For 19 crystals that contain iron, the net spin moment per atom and formation energy were calculated with r2SCAN using VASP. The results are given in the table. The mean atomic mass in the table is determined by the composition alone and is not an output of the calculations.

| crystal | structure | mean atomic mass (u) | net moment per atom (μB) | formation energy (eV/atom) |
|---|---|---|---|---|
| Fe2SnPb3 | Fmm2 | 142.0 | 0.9 | 0.2514 |
| FeCo8Ni3 | P-31m | 58.6 | 1.6 | −0.0184 |
| Fe2Ni4Ir3 | Imm2 | 102.6 | 1.1 | −0.0190 |
| FePd | R-3m | 81.1 | 1.7 | −0.0327 |
| FeNi6Pd | P4/mmm | 64.3 | 0.9 | −0.0432 |
| Mn4Fe8Co3Ni | I4mm | 56.4 | 2.6 | −0.0576 |
| Fe3Co2Ni7 | P2/m | 58.0 | 1.4 | −0.1162 |
| MnFe2Co2Ni7 | P2/m | 57.9 | 1.5 | −0.1295 |
| Fe3CoNi4B4 | Amm2 | 42.0 | 0.8 | −0.2226 |
| MnFePd6 | P4/mmm | 93.7 | 1.2 | −0.2733 |
| FeCu2SnSe4 | I-42m | 77.2 | 0.0 | −0.3629 |
| AlFeBi2O6 | R3 | 59.7 | 0.5 | −1.8861 |
| CaFeBrO2 | C2/m | 41.6 | 1.0 | −2.2318 |
| Ba2SrFe3O9 | P-3m1 | 44.9 | 0.8 | −2.2383 |
| BaSr2Fe3O9 | P-3m1 | 41.6 | 0.8 | −2.2636 |
| TaFeO4 | Cmmm | 50.1 | 0.8 | −2.4832 |
| TaFeO4 | C2/m | 50.1 | 0.8 | −2.5006 |
| Mg3FeO4 | Pm-3m | 24.1 | 0.5 | −2.5514 |
| La2AlFeO6 | C2/m | 45.7 | 0.5 | −3.2347 |

With 0.2514 eV/atom, the formation energy of Fe2SnPb3 is the highest in the set. With −3.2347 eV/atom, that of La2AlFeO6 is the lowest. The mean atomic mass tends to increase with the formation energy: crystals whose formation energy is higher mostly have a higher mean atomic mass. Although the formation energy of FeCo8Ni3 (−0.0184 eV/atom) is higher than that of MnFePd6 (−0.2733 eV/atom), the mean atomic mass of FeCo8Ni3 (58.6 u) is lower than that of MnFePd6 (93.7 u). The 8 crystals that contain oxygen have a mean formation energy of −2.4237 eV/atom, compared with −0.0931 eV/atom for the others.